# Comparison of point defects in crystals that contain nitrogen by distance to the site's neighbours and change in volume per atom

Below are the distance to the site's neighbours and change in volume per atom of 9 point defects in crystals that contain nitrogen, obtained from PBEsol calculations in the unnamed code.

| crystal | crystal structure | defect | mean distance to neighbours (Å) | change in volume (%) |
|---|---|---|---|---|
| Ba3ZnN2O | P4/mmm | Si-doped, cell of 28 atoms | 2.158 | 4.402 |
| Ti4AlN3 | P6_3/mmc | 4.17% S | 2.229 | 1.554 |
| ScInN2 | R-3m | Mg-doped, +1.6% biaxial strain in the (0001) plane, cell of 28 atoms | 2.321 | −0.596 |
| B6PN5 | P31m | 16.7% C | 1.618 | −1.944 |
| AlN | wurtzite | 4.17% Pb, +1% biaxial strain in the (0001) plane | 2.243 | 1.732 |
| Ta2NbVN4 | P3m1 | 25% W | 2.150 | −0.277 |
| Si2N2O | Cmc2_1 | 25% Ru | 1.915 | 6.255 |
| Ti3NbCN3 | R3m | Bi-doped, cell of 32 atoms | 2.297 | 4.450 |
| GaAlN2 | R3m | 25% Sn | 2.168 | 4.772 |

Among these crystals, the distance to the site's neighbours is largest for Mg-doped ScInN2 (2.321 Å) and smallest for B6PN5 with 16.7% C (1.618 Å). Ranked by change in volume per atom, the crystals show no orderly sequence in distance to the site's neighbours.